The table below collects the formation energy and Fermi velocity for 9 crystals that contain molybdenum, computed with r2SCAN+SOC in the unnamed plane-wave code. Keep in mind that the mean atomic mass is not an output of the calculations, because the formula fixes it.

| crystal | structure | formation energy (eV/atom) | mean Fermi velocity (×10⁵ m/s) | mean atomic mass (u) |
|---|---|---|---|---|
| TiTaMo2 | Heusler | -0.11 | 4.903 | 105 |
| TiMoC | P3m1 | -0.56 | 2.019 | 52 |
| TaMoCN | R3m | -0.54 | 5.740 | 76 |
| TaMoC2 | R3m | 0.08 | 3.817 | 75 |
| MoB2 | P6/mmm | -0.27 | 6.668 | 39 |
| Nb3Mo | Fm-3m | -0.06 | 5.839 | 94 |
| PtIrWMo | Pmmm | -0.27 | 5.013 | 167 |
| VMo2 | I4/mmm | -0.13 | 7.057 | 81 |
| IrRuWMo | Pmmm | -0.13 | 6.038 | 143 |

Nothing in the table has a Fermi velocity above that of VMo2, 7.057 ×10⁵ m/s, or below that of TiMoC, 2.019 ×10⁵ m/s. There is no obvious connection in this table between the Fermi velocity of a crystal and its mean atomic mass. If we take just the 3 crystals that contain carbon, their Fermi velocity averages 3.859 ×10⁵ m/s, against 5.920 ×10⁵ m/s for the other crystals.

So keep in mind that some of these crystals exist only on paper. Calculations of this kind cannot say whether all of them can be made.